Calculated values of band gap, ionisation energy and electron affinity are given below for 7 films that contain oxygen. All calculations were performed with PBE0@PBE in GPAW. The crystal structures had been relaxed beforehand with PBE.

| crystal | crystal structure | film | band gap (eV) | ionisation energy (eV) | electron affinity (eV) |
|---|---|---|---|---|---|
| ZrHfO4(010) | P2_1/m | 3.6 Å | 6.2 | 7.786 | 1.574 |
| HfSiO4(110) | F-43m | 8.7 Å | 3.2 | 7.537 | 4.304 |
| NbBO4(110) | I4_1/amd | 6.7 Å | 5.4 | 9.462 | 4.064 |
| AlNO4(100) | I-4 | 4.6 Å | 5.8 | 9.413 | 3.644 |
| LaNO4(110) | I4_1/amd | 5.0 Å | 5.6 | 7.864 | 2.216 |
| SiO2(100) | P2_1 | 4.4 Å | 8.0 | 10.131 | 2.135 |
| NaAuO2(100) | C2/m | 11.9 Å | 3.4 | 7.229 | 3.869 |

Crystals with a larger electron affinity mostly have a smaller band gap. An exception is seen for NbBO4(110) and NaAuO2(100): NbBO4(110) has the larger electron affinity of the two (4.064 eV against 3.869 eV), yet its band gap is larger (5.4 eV against 3.4 eV). The band gap ranges from 3.2 eV for HfSiO4(110) to 8.0 eV for SiO2(100).